For this exercise we computed the density and mean nearest-neighbour distance of 8 crystals of space group I-4m2 with PET-MAD-S 1.6, using UPET, and collected the results in the following table.

| crystal | density (g/cm³) | mean nearest-neighbour distance (Å) |
|---|---|---|
| GePb | 8.9 | 2.959 |
| PbBi2Te4 | 7.3 | 3.133 |
| Zn2CdTe3 | 5.7 | 2.684 |
| Cd3Te2S | 5.5 | 2.710 |
| InGeSbS4 | 4.6 | 2.600 |
| Si2Ge3Sn | 4.6 | 2.456 |
| Ti4CS | 4.3 | 2.145 |
| Al2BN3 | 3.4 | 1.762 |

The density is highest for GePb, at 8.9 g/cm³, and lowest for Al2BN3, at 3.4 g/cm³. Crystals with a larger mean nearest-neighbour distance tend to have a higher density as well. You can see an exception in PbBi2Te4 and GePb: PbBi2Te4 has the larger mean nearest-neighbour distance of the two, 3.133 Å compared with 2.959 Å, and still its density (7.3 g/cm³) is lower than that of GePb (8.9 g/cm³).